### Crystals that contain molybdenum compared by quasiparticle mass enhancement and maximum lasting d-shell moment

Values for quasiparticle mass enhancement and maximum lasting d-shell moment of 10 crystals that contain molybdenum come from PBEsol+DMFT calculations run in w2dynamics. The structures were relaxed with PBEsol beforehand. DMFT describes the paramagnet at 600 K.

| crystal | structure | mass enhancement | max. lasting moment of a d shell (μB) |
|---|---|---|---|
| HfMo2 | cubic Laves | 1.067 | 0.0 |
| NbMo | CsCl type | 1.093 | 0.0 |
| TaMo | CsCl type | 1.059 | 0.0 |
| MoCS | Cmc2_1 | 1.098 | 0.1 |
| Ga12Mo | Im-3 | 1.025 | 0.1 |
| MoN | P6_3mc | 1.116 | 0.1 |
| MoN | rock salt | 1.229 | 0.2 |
| Al2PtMo | P4/mmm | 1.315 | 0.4 |
| ZnMoO3 | R-3 | 1.404 | 0.5 |
| ZrCrMoN3 | Imm2 | 1.373 | 0.6 |

The quasiparticle mass enhancement ranges from 1.025 for Ga12Mo to 1.404 for ZnMoO3. A larger quasiparticle mass enhancement usually goes with a larger maximum lasting d-shell moment. Compare NbMo and Ga12Mo: the quasiparticle mass enhancement of NbMo is larger (1.093 against 1.025), while its maximum lasting d-shell moment is smaller (0.0 μB against 0.1 μB).